Calculations with Stillinger-Weber, performed in LAMMPS, provide the transverse speed of sound, mean nearest-neighbour distance and elastic constant C44 of the 7 crystals that contain zinc gathered in the following table.

| crystal | structure | transverse speed of sound (km/s) | mean nearest-neighbour distance (Å) | C44 (GPa) |
|---|---|---|---|---|
| Zn2HgTe3 | P6_3mc | 1.7 | 2.66 | 15.01 |
| Zn3CdSe2S2 | R3m | 2.6 | 2.40 | 30.12 |
| Zn4Te3Se | R3m | 2.2 | 2.57 | 23.62 |
| Zn3CdS4 | P-43m | 2.9 | 2.38 | 41.70 |
| Zn2Cd5Se6S | R3m | 2.4 | 2.52 | 26.75 |
| Zn4TeS3 | P3m1 | 2.8 | 2.38 | 25.76 |
| Zn3Cd2Te2Se3 | R3m | 2.2 | 2.55 | 23.25 |

In most cases, a crystal with a higher transverse speed of sound than another has a smaller mean nearest-neighbour distance. The highest transverse speed of sound in the table belongs to Zn3CdS4 (2.9 km/s), and the lowest to Zn2HgTe3 (1.7 km/s).